## Films that contain chlorine: calculated ionisation energy, surface energy and band gap

The table below lists the ionisation energy, surface energy and band gap of 16 films that contain chlorine. All values were calculated with PBEsol in VASP 6.6.1.

| crystal | crystal structure | film | ionisation energy (eV) | surface energy (J/m²) | band gap (eV) |
|---|---|---|---|---|---|
| NaClO4(001) | Cmcm | 7.1 Å | 7.6 | 0.10 | 5.591 |
| CsLi2Cl3(110) | Cmcm | 7.3 Å | 6.9 | 0.09 | 5.392 |
| NaCl(001) | rock salt | 11.2 Å | 6.7 | 0.17 | 5.028 |
| LaCl3(0001) | P6_3/m | 4.3 Å | 8.3 | 0.18 | 4.817 |
| Cs2HfCl6(111) | Fm-3m | 5.9 Å | 6.8 | 0.06 | 4.282 |
| Cs5Br4Cl(100) | I4/m | 11.3 Å | 5.5 | 0.13 | 4.096 |
| KTlCl2(10-10) | P-3m1 | 15.0 Å | 6.1 | 0.15 | 3.609 |
| PbCl2(110) | fluorite | 4.9 Å | 6.8 | 0.12 | 3.599 |
| Rb4HCl3(110) | P4/mmm | 9.7 Å | 3.9 | 0.11 | 2.928 |
| YH2Cl(11-20) | P6/mmm | 3.8 Å | 5.9 | 0.48 | 2.570 |
| Li2Ag2BrCl3(11-20) | R3m | 5.7 Å | 5.6 | 0.29 | 2.524 |
| K2PtCl6(110) | Fm-3m | 13.7 Å | 6.9 | 0.11 | 1.736 |
| AgBi2S3Cl(010) | P2_1/m | 4.0 Å | 5.4 | 0.28 | 1.517 |
| Ca2NCl(11-20) | R-3m | 10.9 Å | 3.0 | 1.02 | 1.379 |
| Al2Ga2P3Cl3(100) | C2 | 5.1 Å | 5.3 | 0.54 | 1.240 |
| Ca2SbCl(11-20) | P3m1 | 6.9 Å | 3.9 | 0.54 | 1.010 |

Crystals with a higher ionisation energy generally also had a larger band gap. This did not hold for K2PtCl6(110) and Cs5Br4Cl(100). The ionisation energy of K2PtCl6(110), 6.9 eV, exceeded that of Cs5Br4Cl(100), 5.5 eV, but the band gap of K2PtCl6(110) was smaller, at 1.736 eV against 4.096 eV. A mean band gap of 4.590 eV was found for the 3 crystals that contain caesium, and one of 2.888 eV for the rest. The largest band gap in the table was found for NaClO4(001) (5.591 eV), the smallest for Ca2SbCl(11-20) (1.010 eV).